Table of effective hole mass and minimum direct gap for crystals of three elements

The table lists the effective hole mass and minimum direct gap of 7 crystals of three elements, calculated with PBE in GPAW 26.7.0 with local orbitals. A prior PBEsol relaxation fixes the structures used here.

\begin{tabular}{lrr}
\hline
crystal & hole mass (mₑ) & minimum direct gap (eV) \\
\hline
ZnCdTe2 (P3m1) & 0.21 & 0.84 \\
Al3In2P5 (Imm2) & 0.42 & 1.30 \\
SiSn3C4 (P-43m) & 0.49 & 1.78 \\
LiCuI2 (Pmn2\_1) & 0.77 & 1.72 \\
FeSeS (Pmn2\_1) & 0.80 & 1.08 \\
ZrCoP (half-Heusler) & 1.21 & 2.07 \\
Si3CO8 (Cmmm) & 1.37 & 1.98 \\
\hline
\end{tabular}

At 1.37 mₑ, the effective hole mass of Si3CO8 is the largest in the set. ZnCdTe2 has the smallest, 0.21 mₑ. Crystals with a larger effective hole mass mostly have a larger minimum direct gap as well. FeSeS and SiSn3C4 go the other way. FeSeS has the larger effective hole mass, 0.80 mₑ against 0.49 mₑ, and still its minimum direct gap is smaller, 1.08 eV against 1.78 eV.